Using Quantum ESPRESSO and TPSS, the Fermi velocity and density of states near the Fermi level were calculated for 9 crystals that contain phosphorus, as listed in the table below. Before these calculations, all structures had been relaxed with r2SCAN.

| crystal | mean Fermi velocity (×10⁵ m/s) | DOS within 0.2 eV of the Fermi level (states/eV per atom) |
|---|---|---|
| WP (NiAs type) | 6.85 | 0.38 |
| TaP (rock salt) | 7.26 | 0.68 |
| BP (rock salt) | 11.10 | 0.38 |
| BP (WC type) | 14.49 | 0.30 |
| MoP (NiAs type) | 5.92 | 0.42 |
| WP (WC type) | 6.61 | 0.40 |
| WP (zinc blende) | 3.51 | 1.38 |
| WP (rock salt) | 5.56 | 1.02 |
| BP (NiAs type) | 10.59 | 0.26 |

Crystals with a higher Fermi velocity mostly have a lower density of states near the Fermi level. TaP and WP (WC type) go against this: TaP has a Fermi velocity of 7.26 ×10⁵ m/s and WP (WC type) one of 6.61 ×10⁵ m/s, but the density of states near the Fermi level is 0.68 states/eV per atom for TaP and 0.40 states/eV per atom for WP (WC type), so that of TaP is higher. Looking at the density of states near the Fermi level, BP (NiAs type) is at the low end of the table with 0.26 states/eV per atom and WP (zinc blende) at the high end with 1.38 states/eV per atom. The 3 crystals that contain boron have a mean density of states near the Fermi level of 0.31 states/eV per atom, the others one of 0.71 states/eV per atom.